Crystals of space group F-43m: volume per atom and effective electron mass

The table lists the volume per atom and effective electron mass of 13 crystals of space group F-43m, calculated with PBEsol in Quantum ESPRESSO 7.5.

<table>
<tr><th>crystal</th><th>volume per atom (Å³)</th><th>electron mass (mₑ)</th></tr>
<tr><td>Si4GePbN8</td><td>9.57</td><td>0.20</td></tr>
<tr><td>CsRbSnCl6</td><td>29.71</td><td>0.51</td></tr>
<tr><td>SrLiZrNbO6</td><td>13.13</td><td>0.47</td></tr>
<tr><td>LaTiAlGeO6</td><td>10.98</td><td>0.43</td></tr>
<tr><td>TaPbSbO6</td><td>13.67</td><td>0.36</td></tr>
<tr><td>HfSi5N8</td><td>9.16</td><td>0.49</td></tr>
<tr><td>TiZn4SiO8</td><td>10.19</td><td>0.32</td></tr>
<tr><td>BaSrLiReO6</td><td>12.58</td><td>0.91</td></tr>
<tr><td>CaSO4</td><td>25.26</td><td>0.71</td></tr>
<tr><td>AlInAs2</td><td>25.42</td><td>0.04</td></tr>
<tr><td>Li5AsO</td><td>14.96</td><td>0.09</td></tr>
<tr><td>GeSnO4</td><td>24.67</td><td>0.29</td></tr>
<tr><td>BeMoO4</td><td>19.70</td><td>3.95</td></tr>
</table>

No clear relation between volume per atom and effective electron mass is apparent in this set. Mean volume per atom: 9.64 Å³ for the 3 crystals that contain silicon, 19.01 Å³ for the rest.

Whether each of these crystals can be made is not addressed by calculations of this kind, and some exist only in computation.